Using VASP at the PBE+U level, I obtained the maximum atomic spin moment, formation energy and volume per atom for 12 crystals of four elements, as tabulated below.

| crystal | structure | max. spin moment of an atom (μB) | formation energy (eV/atom) | volume per atom (Å³) |
|---|---|---|---|---|
| Sr4VCr6O16 | Imm2 | 2.9 | -2.40 | 17.44 |
| K2NaMnF6 | I4/mmm | 3.8 | -3.01 | 15.20 |
| Li2VAg2O4 | Amm2 | 0.0 | -1.63 | 14.67 |
| Sr4TaCrO8 | Cmmm | 2.9 | -3.20 | 14.36 |
| Na6Mn2FeO6 | C2/c | 4.5 | -1.63 | 13.83 |
| KFeSn3O8 | Cm | 4.3 | -2.02 | 13.80 |
| Sr3FeRu2O9 | Cmcm | 4.2 | -2.29 | 12.72 |
| La2FeCoO6 | P2_1/c | 4.2 | -2.75 | 12.29 |
| MnCo3P4O16 | Pm | 3.9 | -2.17 | 11.72 |
| Mg2MnMoO6 | P2_1/c | 4.5 | -2.43 | 10.93 |
| MnCr2Co2O8 | C2/m | 3.1 | -1.80 | 10.68 |
| GaFeNiO4 | Imma | 4.2 | -1.78 | 10.65 |

I find no clear relation between the formation energy and the volume per atom in this set. I find a mean formation energy of -2.63 eV/atom for the 3 crystals that contain strontium, and of -2.14 eV/atom for all others.